Volume per atom and density of crystals of space group P1

This record gives calculated volume per atom and density for 7 crystals of space group P1. The calculations were run in the unnamed code with PBE. No calculation was needed for the mean atomic mass, which followed from the formula.

| crystal | volume per atom (Å³) | density (g/cm³) | mean atomic mass (u) |
|---|---|---|---|
| Cu5Au2Ir3 | 14.08 | 15.190 | 128.8 |
| Zr3Ti3TaRe5 | 16.97 | 12.473 | 127.4 |
| TaSi2 | 15.28 | 8.590 | 79.0 |
| HfIn4SiO6 | 19.25 | 5.475 | 63.5 |
| CaTa3AlSi3O16 | 10.72 | 6.133 | 39.6 |
| Al3GaIn3B3N10 | 11.26 | 4.923 | 33.4 |
| MgSi6C6 | 15.78 | 2.145 | 20.4 |

The density was highest for Cu5Au2Ir3 (15.190 g/cm³) and lowest for MgSi6C6 (2.145 g/cm³). A higher density mostly went together with a higher mean atomic mass.

Against the tendency, CaTa3AlSi3O16 shows a higher density than HfIn4SiO6 (6.133 g/cm³ vs. 5.475 g/cm³), while its mean atomic mass is lower (39.6 u vs. 63.5 u). HfIn4SiO6 came out less dense than CaTa3AlSi3O16 despite heavier atoms. With density defined as mean atomic mass over volume per atom, this followed from its larger volume per atom, 19.25 Å³ compared with 10.72 Å³. The 4 crystals that contain silicon had a mean density of 5.586 g/cm³, the others one of 10.862 g/cm³.